Values of formation energy and volume per atom for crystals that contain tantalum

Calculated formation energy and volume per atom are given here for 12 crystals that contain tantalum. The method is r2SCAN+SOC, and the program is the unnamed code. The mean atomic mass is taken from the formula, not from the calculations.

\begin{tabular}{lrrr}
\hline
crystal & formation energy (eV/atom) & mean atomic mass (u) & volume per atom (Å³) \\
\hline
Ti2Ta2CN (P3m1) & -1.00 & 80.61 & 13.15 \\
TaMoCN (Pmm2) & -0.76 & 75.73 & 10.58 \\
TaNbP2 (P4/mmm) & -0.59 & 83.95 & 16.14 \\
TaV2 (cubic Laves) & -0.13 & 94.28 & 14.88 \\
TaSiSb (P4/nmm) & -0.31 & 110.27 & 18.19 \\
Ta3WSi2 (Fmm2) & -0.49 & 130.48 & 15.59 \\
TaMoSi (Fmmm) & -0.44 & 101.66 & 15.21 \\
TaMo3N4 (P-3m1) & -0.63 & 65.60 & 10.17 \\
TiTaNb2 (Heusler) & 0.05 & 103.66 & 17.75 \\
TaNbBi2 (Cm) & 0.44 & 172.95 & 22.90 \\
TaNbN2 (P4/mmm) & -1.03 & 75.47 & 10.67 \\
Ta2GaMo (Heusler) & -0.05 & 131.89 & 16.53 \\
\hline
\end{tabular}

The volume per atom is largest for TaNbBi2 (22.90 Å³). It is smallest for TaMo3N4 (10.17 Å³). The table shows a tendency. As the mean atomic mass grows, the volume per atom mostly grows as well. Compare Ta3WSi2 with TiTaNb2. The mean atomic mass of Ta3WSi2 is higher: 130.48 u against 103.66 u. The volume per atom of Ta3WSi2 is smaller: 15.59 Å³ against 17.75 Å³. The 4 crystals that contain nitrogen have a mean volume per atom of 11.14 Å³. For the others the mean is 17.15 Å³.